# Ionisation energy and band gap of films with (110) faces that contain oxygen

We report here the ionisation energy and band gap of 14 films with (110) faces that contain oxygen, each calculated with PBE in VASP. Structural relaxation had been carried out beforehand with PBEsol.

| crystal | crystal structure | film | ionisation energy (eV) | band gap (eV) |
|---|---|---|---|---|
| BeO(110) | P4_2/mnm | 11.4 Å | 7.1 | 5.448 |
| Mg2P2O7(110) | C2/m | 10.0 Å | 7.4 | 4.954 |
| ScPO4(110) | I4_1/amd | 4.7 Å | 7.8 | 4.194 |
| SiO2(110) | rutile | 14.8 Å | 7.9 | 3.896 |
| Mg2As2O7(110) | C2/m | 5.1 Å | 7.7 | 3.407 |
| TaBO4(110) | I4_1/amd | 13.2 Å | 8.0 | 3.388 |
| HfTiO4(110) | C2/m | 10.9 Å | 7.2 | 3.274 |
| TaBiO4(110) | I4_1/amd | 5.3 Å | 7.4 | 3.218 |
| TiO2(110) | I4_1/amd | 5.3 Å | 7.2 | 2.873 |
| MgO(110) | – | 10 Å, Mg at the surface | 4.6 | 2.077 |
| Mg2CdO3(110) | I4/mmm | 4.4 Å | 4.6 | 1.418 |
| NaAgO(110) | half-Heusler | 3.9 Å | 4.7 | 0.783 |
| HfSiO4(110) | F-43m | 8.7 Å | 5.9 | 0.767 |
| Zn2SO(110) | P4/mmm | 7.1 Å | 5.1 | 0.504 |

Among the crystals listed, the largest band gap is found for BeO(110), at 5.448 eV, while Zn2SO(110) has the smallest, at 0.504 eV. A higher ionisation energy is, for most entries, accompanied by a larger band gap. For TaBO4(110) and BeO(110), the trend does not hold: the ionisation energy is 8.0 eV for TaBO4(110) and 7.1 eV for BeO(110), whereas the band gap is 3.388 eV and 5.448 eV, respectively, so the band gap of TaBO4(110) is smaller. Similar ionisation energies do not guarantee similar band gaps: BeO(110) and TiO2(110) have ionisation energies of 7.1 eV and 7.2 eV but band gaps of 5.448 eV and 2.873 eV.